The following table gives calculated values for the mean nearest-neighbour distance and formation energy of 15 crystals that contain platinum. The calculations were carried out in UPET with PET-OMat-S.

```
crystal,mean nearest-neighbour distance (Å),formation energy (eV/atom)
Al4NiPtIr2 (Pm),2.520,-0.80
Pd5Pt3Si8 (Cm),2.442,-0.59
Co2PdPtSi4 (Pm),2.328,-0.58
Al2Ni2CuPt (P4mm),2.497,-0.44
PtSnSe4 (Imma),2.572,-0.39
NiPtGe (Pmn2_1),2.394,-0.30
Cu3PtSn4 (P2/m),2.653,-0.17
FeNi2Pt3 (P2/m),2.623,-0.16
Fe3Co5Pt8 (Amm2),2.637,-0.15
Ga6CuPt (P-6m2),2.615,-0.12
Mn5Co4Pt (P4/mmm),2.505,-0.11
Ga2FePt4Re (R-3m),2.609,-0.07
PtGe2 (I4/mmm),2.664,-0.01
Ni3Pt3Pb2 (P-4m2),2.786,0.02
PtRu3 (Pmm2),2.679,0.05
```

The formation energy ranges from -0.80 eV/atom for Al4NiPtIr2 to 0.05 eV/atom for PtRu3. When we compare mean nearest-neighbour distance and formation energy, we find that the two tend to rise together: a larger mean nearest-neighbour distance mostly goes with a higher formation energy.

Not every crystal fits this picture. For Al4NiPtIr2 the mean nearest-neighbour distance is 2.520 Å, which is larger than the 2.394 Å of NiPtGe, but for NiPtGe the formation energy is -0.30 eV/atom, and that of Al4NiPtIr2, -0.80 eV/atom, is lower. The same kind of deviation appears for Cu3PtSn4 and Mn5Co4Pt. The mean nearest-neighbour distance is larger for Cu3PtSn4 (2.653 Å) than for Mn5Co4Pt (2.505 Å), and yet Cu3PtSn4 has the lower formation energy, -0.17 eV/atom compared with -0.11 eV/atom.